For 8 crystals that contain selenium, we calculate the formation energy and mean nearest-neighbour distance with PBE, running the calculations in GPAW 26.7.0, and collect the results in the table below. The mean atomic mass is simple arithmetic on the formula, not an output of the calculations.

```
crystal       structure  mean atomic mass (u)  formation energy (eV/atom)  mean nearest-neighbour distance (Å)
Cs5AgSeS2            Cm                 101.7                     −0.8427                                 3.09
HgPb2Te2Se         I4mm                 158.2                     −0.2904                                 3.06
Pb5SeS4            C2/m                 124.3                     −0.5486                                 3.00
NaLi2HfCuSe4      P-42m                  66.1                     −1.0621                                 2.59
Mg2SeS             P3m1                  39.9                     −1.3439                                 2.50
ZnHgSeS            P3m1                  94.3                     −0.4441                                 2.48
SrFeSe2N         P4/mmm                  63.1                     −0.4474                                 2.38
Zn2SeO             Cmmm                  56.4                     −0.9558                                 2.13
```

The largest mean nearest-neighbour distance belongs to Cs5AgSeS2 (3.09 Å) and the smallest to Zn2SeO (2.13 Å). Where the mean atomic mass is higher, the mean nearest-neighbour distance tends to be larger too. With a mean atomic mass of 63.1 u, SrFeSe2N outranks Mg2SeS at 39.9 u. Its mean nearest-neighbour distance, however, comes out smaller: 2.38 Å for SrFeSe2N against 2.50 Å for Mg2SeS.